For 8 crystals of space group Fmmm that contain bromine, the mean nearest-neighbour distance, lattice parameter c and lattice parameter b given here were calculated with PBEsol, using VASP 6.6.1.

```
crystal        mean nearest-neighbour distance (Å)    c (Å)  b (Å)
Cs2Pb2I3Br2Cl                               3.2047  12.5334  11.87
Cs2Pb2IBr2Cl3                               3.1179  11.8920  11.78
Cs2Pb2Br3Cl3                                3.0869  11.7708  11.50
YIn3As2Br6                                  2.7193  11.3763  11.34
Y3InAs2Br6                                  2.7204  11.6884  11.10
Cd3Br2Cl2F2                                 2.3745  11.2900  10.58
Cs2AgAuBr2Cl4                               2.6428  11.0422  10.54
In2Sn2IBrO6                                 2.1436  13.2088   8.14
```

Of all entries, In2Sn2IBrO6 has the smallest lattice parameter b at 8.14 Å, and Cs2Pb2I3Br2Cl the largest at 11.87 Å. Crystals with a larger lattice parameter b mostly also have a larger mean nearest-neighbour distance. For YIn3As2Br6 (lattice parameter b 11.34 Å, mean nearest-neighbour distance 2.7193 Å) and Y3InAs2Br6 (lattice parameter b 11.10 Å, mean nearest-neighbour distance 2.7204 Å), the tendency fails: the larger lattice parameter b belongs to YIn3As2Br6, yet its mean nearest-neighbour distance is smaller. Among the 3 crystals that contain lead, the lattice parameter b averages 11.72 Å, while the others average 10.34 Å.